**Crystals of space group R3c that contain oxygen, calculated transverse speed of sound, bulk modulus and lattice parameter a**

The table lists the transverse speed of sound, bulk modulus and lattice parameter a of 10 crystals of space group R3c that contain oxygen, calculated with SevenNet-l3i5 in SevenNet.

```json
[
  {"crystal": "PbGeO3", "transverse speed of sound (km/s)": 2.552, "bulk modulus (GPa)": 132.82, "a (Å)": 5.51},
  {"crystal": "YTiO3", "transverse speed of sound (km/s)": 3.131, "bulk modulus (GPa)": 141.18, "a (Å)": 5.51},
  {"crystal": "YGaO3", "transverse speed of sound (km/s)": 3.248, "bulk modulus (GPa)": 130.17, "a (Å)": 5.46},
  {"crystal": "ZrNiO3", "transverse speed of sound (km/s)": 3.357, "bulk modulus (GPa)": 163.00, "a (Å)": 5.29},
  {"crystal": "NiSnO3", "transverse speed of sound (km/s)": 3.217, "bulk modulus (GPa)": 160.97, "a (Å)": 5.27},
  {"crystal": "HfNiO3", "transverse speed of sound (km/s)": 2.928, "bulk modulus (GPa)": 175.44, "a (Å)": 5.25},
  {"crystal": "TiAlO3", "transverse speed of sound (km/s)": 4.362, "bulk modulus (GPa)": 209.44, "a (Å)": 5.02},
  {"crystal": "AlGaO3", "transverse speed of sound (km/s)": 4.596, "bulk modulus (GPa)": 211.18, "a (Å)": 4.93},
  {"crystal": "CoNiO3", "transverse speed of sound (km/s)": 2.521, "bulk modulus (GPa)": 174.37, "a (Å)": 4.92},
  {"crystal": "ZnSiO3", "transverse speed of sound (km/s)": 4.795, "bulk modulus (GPa)": 229.55, "a (Å)": 4.91}
]
```

Across the table, the bulk modulus generally falls as the lattice parameter a rises. The tendency does not hold for TiAlO3 and CoNiO3. Although TiAlO3 has the larger lattice parameter a, 5.02 Å compared with 4.92 Å, its bulk modulus of 209.44 GPa is higher than the 174.37 GPa of CoNiO3.